This table holds calculated longitudinal speed of sound, Young's modulus, Debye temperature and maximum zone-centre phonon frequency without LO shift for 9 crystals that contain carbon. I ran the calculations in MACE at the MACE-MPA-0 level.

```
crystal    structure  longitudinal speed of sound (km/s)  Young's modulus (GPa)  elastic Debye temperature (K)  max. phonon at Γ, no LO shift (cm⁻¹)
Ti3CN2          Immm                                10.3                 498.10                         966.94                                 634.4
Hf2Nb3C5        R-3m                                 7.5                 466.30                         634.15                                 659.1
TiMoC           P3m1                                 7.3                 217.41                         489.72                                 503.4
Hf3MoC4        Pm-3m                                 7.1                 510.98                         605.75                                 598.9
HfTa3C4        Pm-3m                                 6.9                 565.80                         593.49                                 624.2
Ta3WC4         Pm-3m                                 6.7                 496.89                         541.68                                 505.6
Hf5CN4          R-3m                                 5.9                 381.29                         485.24                                 500.8
Ga2CS            R3m                                 5.2                 104.86                         387.28                                 456.8
Si3Ge3SnC         Cm                                 4.6                  64.99                         286.41                                 526.5
```

The maximum zone-centre phonon frequency without LO shift tends to grow with the Debye temperature, with some exceptions. The tendency does not hold for TiMoC and Si3Ge3SnC. The Debye temperature of TiMoC is higher (489.72 K against 286.41 K), but its maximum zone-centre phonon frequency without LO shift (503.4 cm⁻¹) is lower than that of Si3Ge3SnC (526.5 cm⁻¹).

I split the table into the 4 crystals that contain hafnium and the others. The mean maximum zone-centre phonon frequency without LO shift is 595.8 cm⁻¹ for the first group and 525.3 cm⁻¹ for the second. The maximum zone-centre phonon frequency without LO shift of Hf2Nb3C5, 659.1 cm⁻¹, is the highest in the table, and that of Ga2CS, 456.8 cm⁻¹, is the lowest.